**Computed outward shift of the neighbours and maximum shift of a host atom across point defects in crystals that contain oxygen**

The values below are outward shift of the neighbours and maximum shift of a host atom of 19 point defects in crystals that contain oxygen, computed with MACE-MPA-0 as implemented in MACE.

```
crystal    crystal structure                                                                               defect  mean outward shift of neighbours (Å)  max. shift of a host atom (Å)
Al2H2SO3                   –                                     O vacancy (site 3 of 3), sheet, cell of 31 atoms                                -0.969                          1.031
LaY3O6                  P3m1                                            Y vacancy (site 2 of 3), cell of 29 atoms                                 0.324                          0.743
ScInSi2O7                 C2                                            O vacancy (site 1 of 4), cell of 32 atoms                                -0.105                          0.567
ScInO3                   R3c                                                          O vacancy, cell of 39 atoms                                -0.014                          0.482
RbNbO3                  Amm2                                           O vacancy (next to 1 Nb), cell of 29 atoms                                 0.457                          0.462
BaTiO3                  Amm2  O vacancy (next to 1 Ti), −1.6% biaxial strain in the (001) plane, cell of 29 atoms                                 0.294                          0.311
Ba2TiPbO6               P4mm                                            O vacancy (6-fold site), cell of 39 atoms                                -0.085                          0.307
ZrCd2O4               spinel                                                         Zr vacancy, cell of 27 atoms                                 0.290                          0.306
LuScTa2O8                 C2                                            O vacancy (site 1 of 4), cell of 23 atoms                                 0.036                          0.282
Al4GeO8                 C2/m                                           Al vacancy (4-fold site), cell of 25 atoms                                 0.174                          0.268
Sr2LaRuO6                R-3                                                         Sr vacancy, cell of 29 atoms                                 0.205                          0.237
MgZn5O6                   R3                                            O vacancy (site 3 of 4), cell of 23 atoms                                -0.171                          0.235
Mg6NiO8                Fm-3m                                            O vacancy (5-fold site), cell of 59 atoms                                 0.153                          0.183
Zr2CO                   R-3m                                                         Zr vacancy, cell of 27 atoms                                 0.112                          0.160
Si3GeO8                 P2/m                                                         Ge vacancy, cell of 47 atoms                                 0.060                          0.145
ZrHfO4                  C2/m                                           O vacancy (next to 3 Zr), cell of 35 atoms                                 0.122                          0.125
InGaZnO4                 R3m                                                  Ga-on-In antisite, cell of 28 atoms                                -0.121                          0.124
TiSiO4                 F-43m                                                         Si vacancy, cell of 23 atoms                                -0.112                          0.112
Zr2HfSiO8               Cmm2                                            O vacancy (site 2 of 4), cell of 23 atoms                                 0.075                          0.101
```

Sorting by outward shift of the neighbours gives no clear order in maximum shift of a host atom. The maximum shift of a host atom ranges from 0.101 Å for the O vacancy in Zr2HfSiO8 to 1.031 Å for the O vacancy in Al2H2SO3.